For 13 crystals that contain potassium the table gives refractive index, static permittivity and band gap. The numbers were calculated with PBEsol, run in VASP 6.6.1.

| crystal | structure | long-wavelength refractive index | static relative permittivity | band gap (eV) |
|---|---|---|---|---|
| KNaNb2O6 | R3m | 2.335 | 61.7 | 2.16 |
| KLuS2 | R-3m | 2.271 | 12.0 | 2.10 |
| K2S3 | Cmc2_1 | 2.094 | 7.7 | 1.24 |
| K2PdO2 | Immm | 2.071 | 8.3 | 1.34 |
| KNaSe | Pnma | 2.020 | 8.7 | 2.05 |
| K2NaAlH6 | Fm-3m | 1.833 | 8.3 | 2.26 |
| KSeCN | Pbcm | 1.791 | 6.7 | 3.47 |
| K2HgO2 | I4/mmm | 1.779 | 6.5 | 2.16 |
| KCSN | Pbcm | 1.720 | 6.2 | 3.92 |
| K2PdBrCl3 | Amm2 | 1.714 | 5.4 | 1.34 |
| K3NaTeSeO6 | P3 | 1.705 | 9.4 | 3.84 |
| K4BrCl3 | Pm-3m | 1.562 | 5.5 | 4.84 |
| KCNO | Pbcm | 1.546 | 5.6 | 4.72 |

Looking at refractive index, the range runs from 1.546 for KCNO up to 2.335 for KNaNb2O6. Sort by refractive index and the static permittivity mostly climbs along, though a few crystals step out of line. Take K2S3 and K3NaTeSeO6: the refractive index is higher for K2S3 (2.094 against 1.705), but the static permittivity is lower (7.7 against 9.4).

Calculated with PBEsol, band gaps are usually smaller than what is measured.